Calculations with PBE in VASP 6.6.1 gave the effective electron mass and Debye temperature of 9 crystals that contain magnesium, which are listed in the table.

\begin{tabular}{lrrr}
\hline
crystal & structure & electron mass (mₑ) & elastic Debye temperature (K) \\
\hline
Mg2C2S3O3 & C2 & 2.01 & 271.7 \\
MgSiAs2 & Pna2\_1 & 0.39 & 324.5 \\
Mg3SO2 & P-3m1 & 0.28 & 676.9 \\
Mg4TeSe3 & P-43m & 0.21 & 232.4 \\
Mg4SnPbO8 & F-43m & 0.17 & 478.8 \\
MgZn2TeS2 & Imm2 & 0.16 & 274.1 \\
Mg2ZnCdTe2Se2 & Cmm2 & 0.13 & 202.9 \\
Mg2CdHgTe3S & Pmm2 & 0.11 & 173.5 \\
BaMg2Bi2 & P-3m1 & 0.04 & 192.1 \\
\hline
\end{tabular}

Across the table, the Debye temperature ranged from 173.5 K for Mg2CdHgTe3S to 676.9 K for Mg3SO2. The Debye temperature mostly rose with the effective electron mass across the table.

Mg2C2S3O3 (effective electron mass 2.01 mₑ, Debye temperature 271.7 K) and Mg4SnPbO8 (effective electron mass 0.17 mₑ, Debye temperature 478.8 K) did not fit: the crystal with the larger effective electron mass had the lower Debye temperature. Averaged over the 3 crystals that contain oxygen, the Debye temperature was 475.8 K, against 233.2 K for the rest.